Here we have 16 crystals that contain selenium, and the table gives their band gaps as we calculate them with PBE0 in the unnamed code. The formula alone fixes the mean atomic mass, so that column needs no calculation.

| crystal | structure | band gap (eV) | mean atomic mass (u) |
|---|---|---|---|
| Li2Se | antifluorite | 4.5 | 30.95 |
| MgSe | zinc blende | 4.3 | 51.64 |
| MgSe | rock salt | 3.4 | 51.64 |
| K2Se | antifluorite | 3.7 | 52.39 |
| CaSe | zinc blende | 4.8 | 59.52 |
| CaSe | CsCl type | 2.2 | 59.52 |
| GeSe2 | I-42d | 3.2 | 76.86 |
| SnPSe3 | P2_1/c | 2.4 | 77.32 |
| NaGdSe2 | R-3m | 3.0 | 84.55 |
| CdSe | NiAs type | 1.4 | 95.69 |
| InSe | P-6m2 | 2.1 | 96.90 |
| SnSe | zinc blende | 0.9 | 98.84 |
| TlGaSe2 | C2/c | 2.5 | 108.01 |
| TlBiSe2 | R-3m | 1.1 | 142.83 |
| PbSe | zinc blende | 1.7 | 143.09 |
| PbSe | rock salt | 1.3 | 143.09 |

Of all these crystals, SnSe shows the smallest band gap at 0.9 eV, while CaSe (zinc blende) reaches 4.8 eV, the largest band gap here. Band gap and mean atomic mass tend to pull in opposite directions here: a larger band gap usually comes with a lower mean atomic mass. Not every pair follows it. PbSe (zinc blende) has a band gap of 1.7 eV and SnSe one of 0.9 eV, but the mean atomic mass of PbSe (zinc blende) is 143.09 u, which is higher than the 98.84 u of SnSe.